**Results for crystals that contain aluminium: net spin moment per atom and degree of spin polarisation near the Fermi level**

Listed here are the net spin moment per atom and degree of spin polarisation near the Fermi level of 10 crystals that contain aluminium, as obtained from PBE calculations run in GPAW 26.7.0. The crystal structures had been relaxed with PBEsol before these calculations.

| crystal | net moment per atom (μB) | degree of spin polarisation (%) |
|---|---|---|
| YTiAl2O6 (R32) | 0.10 | 100 |
| La2AlRuO6 (I4/m) | 0.10 | 89 |
| AlFe3H (Pm-3m) | 1.22 | 81 |
| AlCo3 (Cu3Au type) | 0.95 | 79 |
| AlFe3B (Pm-3m) | 0.81 | 67 |
| AlNi6Cu (P4/mmm) | 0.27 | 41 |
| AlNi3 (Cu3Au type) | 0.17 | 39 |
| Y2Mn2AlSb (Amm2) | 0.89 | 26 |
| Al5Cu2IrRu (Pmm2) | 0.08 | 21 |
| Mn2AlAs3 (P-6m2) | 0.98 | 7 |

No crystal in the table exceeds the net spin moment per atom of AlFe3H, which is 1.22 μB, and none falls below that of Al5Cu2IrRu, which is 0.08 μB. In this table, the net spin moment per atom and the degree of spin polarisation near the Fermi level show no clear relation.